We calculate the minimum direct gaps of 7 crystals that contain indium with MGGAC, running VASP, and collect the results in this table. The calculations start from structures already relaxed with r2SCAN. Unlike the other columns, the mean atomic mass follows from the formula rather than from the calculations.

| crystal | minimum direct gap (eV) | mean atomic mass (u) |
|---|---|---|
| Al5InN6 (P3m1) | 2.040 | 27.81 |
| Al5InAs6 (P3m1) | 2.315 | 58.27 |
| In3AsP2 (Imm2) | 1.471 | 80.22 |
| In5As4P (Imm2) | 1.121 | 90.48 |
| Al2GaInN4 (Amm2) | 2.405 | 36.82 |
| In2CdO4 (spinel) | 1.944 | 58.01 |
| MgIn2O4 (spinel) | 2.923 | 45.42 |

At 2.923 eV, the minimum direct gap of MgIn2O4 is the largest in the table. In5As4P sits at the other end with 1.121 eV. The data show a tendency for the minimum direct gap to fall as the mean atomic mass rises, so crystals with a higher mean atomic mass mostly show a smaller minimum direct gap. MgIn2O4 and Al5InN6 run against this tendency: MgIn2O4 has the higher mean atomic mass (45.42 u against 27.81 u), yet its minimum direct gap is larger (2.923 eV against 2.040 eV). For the 3 crystals that contain arsenic, the minimum direct gap averages 1.636 eV, compared with 2.328 eV for the rest.